**Computed maximum gap near the Fermi level and maximum atomic spin moment: point defects in crystals that contain aluminium**

The maximum gap near the Fermi level and maximum atomic spin moment shown here for 7 point defects in crystals that contain aluminium are calculated values. GPAW 26.7.0 was used, with PBE as the method. All structures had been relaxed beforehand, with PBEsol.

<table>
<tr><th>crystal</th><th>crystal structure</th><th>defect</th><th>max. gap near the Fermi level (eV)</th><th>max. spin moment of an atom (μB)</th></tr>
<tr><td>GaAlN2</td><td>C222</td><td>N interstitial, −1.5% biaxial strain in the (110) plane, cell of 33 atoms</td><td>1.325</td><td>0.16</td></tr>
<tr><td>LaYAl2O6</td><td>R32</td><td>Pb-doped, cell of 40 atoms</td><td>2.086</td><td>0.24</td></tr>
<tr><td>Al3GaO6</td><td>R3</td><td>16.7% Zr</td><td>2.920</td><td>0.27</td></tr>
<tr><td>Ga3AlN4</td><td>Pm</td><td>Pb-doped, cell of 32 atoms</td><td>1.416</td><td>0.13</td></tr>
<tr><td>AlInO3</td><td>R3c</td><td>Zn-doped, cell of 40 atoms</td><td>2.331</td><td>0.09</td></tr>
<tr><td>AlGaO3</td><td>R-3</td><td>Al interstitial, cell of 41 atoms</td><td>2.634</td><td>0.19</td></tr>
<tr><td>AlGa2InO6</td><td>R3</td><td>Ti-doped, cell of 40 atoms</td><td>2.998</td><td>0.63</td></tr>
</table>

The largest maximum gap near the Fermi level in the table is found for Ti-doped AlGa2InO6 (2.998 eV), the smallest for the N interstitial in GaAlN2 (1.325 eV). In general, the maximum gap near the Fermi level is larger where the maximum atomic spin moment is larger. The N interstitial in GaAlN2 and Zn-doped AlInO3 go against this. Although the maximum atomic spin moment of the N interstitial in GaAlN2 (0.16 μB) is larger than that of Zn-doped AlInO3 (0.09 μB), a smaller maximum gap near the Fermi level is obtained for the N interstitial in GaAlN2: 1.325 eV against 2.331 eV.